### Films that contain nitrogen: calculated minimum direct gap, electron affinity, mean nearest-neighbour distance and surface energy

Listed below are 6 films that contain nitrogen together with their minimum direct gap, electron affinity, mean nearest-neighbour distance and surface energy, as calculated with PW91 using SIESTA 5.4.2.

| crystal | crystal structure | film | minimum direct gap (eV) | electron affinity (eV) | mean nearest-neighbour distance (Å) | surface energy (J/m²) |
|---|---|---|---|---|---|---|
| Li2HfN2(10-11) | P-3m1 | 5.0 Å | 2.07 | 0.6 | 2.07 | 1.36 |
| LaCuNCl(11-20) | R3m | 8.0 Å | 2.04 | 1.5 | 2.02 | 0.58 |
| In2PN(11-20) | P3m1 | 3.9 Å | 1.80 | 3.7 | 2.20 | 0.40 |
| LaVN2F2(110) | Imma | 10.7 Å | 1.41 | 3.9 | 1.89 | 0.61 |
| Li2SnN2(10-11) | P-3m1 | 10.1 Å | 1.28 | 2.7 | 2.13 | 0.82 |
| Al2PN(11-20) | R3m | 8.6 Å | 0.96 | 4.1 | 2.01 | 0.53 |

Crystals with a larger electron affinity tend to have a smaller minimum direct gap. The trend does not hold for In2PN(11-20) and Li2SnN2(10-11). Although the electron affinity of In2PN(11-20) is larger, at 3.7 eV compared with 2.7 eV, its minimum direct gap is larger: 1.80 eV against 1.28 eV.